Crystals of three elements, calculated formation energy and volume per atom

The following table contains calculated formation energy and volume per atom for 12 crystals of three elements. The calculations used PBEsol as implemented in VASP.

| crystal | structure | formation energy (eV/atom) | volume per atom (Å³) |
|---|---|---|---|
| CuAgI2 | R-3m | -0.1861 | 24.282 |
| LaLuSe3 | C2/m | -1.7846 | 27.153 |
| ZnCdSi | Fmmm | 0.2909 | 17.605 |
| Ta2PdO6 | Cmmm | -2.2079 | 11.790 |
| YNiBi | half-Heusler | -0.7281 | 21.741 |
| Ag7Au2Sn3 | Amm2 | 0.0485 | 18.796 |
| SrCeH6 | R-3m | -0.5005 | 9.930 |
| GeSn3C2 | Cmc2_1 | 0.6971 | 19.203 |
| NiCu4Ag | Pm | 0.0778 | 12.101 |
| SrCd2As2 | R-3m | -0.4329 | 25.732 |
| Cd2TeSe | Pmc2_1 | -0.4574 | 31.141 |
| Re2WO9 | P4/mmm | -1.8382 | 13.505 |

The highest and lowest values of the formation energy are those of GeSn3C2 (0.6971 eV/atom) and Ta2PdO6 (-2.2079 eV/atom). The formation energy does not vary in any consistent way with the volume per atom among these crystals.